For 6 crystals of three elements, the volume per atom and density were obtained from HSE03 calculations in the unnamed code and are collected in the following table. The mean atomic mass was obtained from the formula and not from the calculations.

| crystal | structure | mean atomic mass (u) | volume per atom (Å³) | density (g/cm³) |
|---|---|---|---|---|
| SiSnP2 | I-42d | 52.19 | 21.4 | 4.042 |
| Al2SbAs | P4/mmm | 62.66 | 20.9 | 4.983 |
| ZnSiP2 | I-42d | 38.85 | 19.1 | 3.372 |
| CuSiP2 | I-42d | 38.39 | 17.9 | 3.559 |
| KCu4S3 | P4/mmm | 48.68 | 17.8 | 4.552 |
| Si4GeC3 | P-43m | 27.63 | 12.6 | 3.634 |

Of all entries, SiSnP2 shows the largest volume per atom (21.4 Å³) and Si4GeC3 the smallest (12.6 Å³). On the whole, crystals with a higher mean atomic mass are found to have a larger volume per atom. A deviation is observed for Al2SbAs compared with SiSnP2. Its mean atomic mass is higher (62.66 u against 52.19 u), but its volume per atom (20.9 Å³) is smaller than that of SiSnP2 (21.4 Å³).